We calculated the mean nearest-neighbour distance, degree of spin polarisation near the Fermi level and net spin moment per atom of 8 crystals of space group P4/mmm with PBEsol, using VASP. The values are collected below.

| crystal | mean nearest-neighbour distance (Å) | degree of spin polarisation (%) | net moment per atom (μB) |
|---|---|---|---|
| Sr2FeBiO6 | 2.11 | 20 | 0.36 |
| Fe6CoGe | 2.43 | 31 | 1.86 |
| Mn3NiP | 2.24 | 38 | 1.83 |
| Zn2Co6SeC | 2.08 | 41 | 0.44 |
| Mn6GaSnC2 | 2.06 | 42 | 0.70 |
| CoNi2Cu4Pt | 2.50 | 64 | 0.32 |
| Mg2CdFeO4 | 2.11 | 71 | 0.39 |
| TiNbO4 | 2.11 | 91 | 0.16 |

CoNi2Cu4Pt has the largest mean nearest-neighbour distance, at 2.50 Å. Mn6GaSnC2 has the smallest, at 2.06 Å. No clear trend connects the degree of spin polarisation near the Fermi level with the mean nearest-neighbour distance here.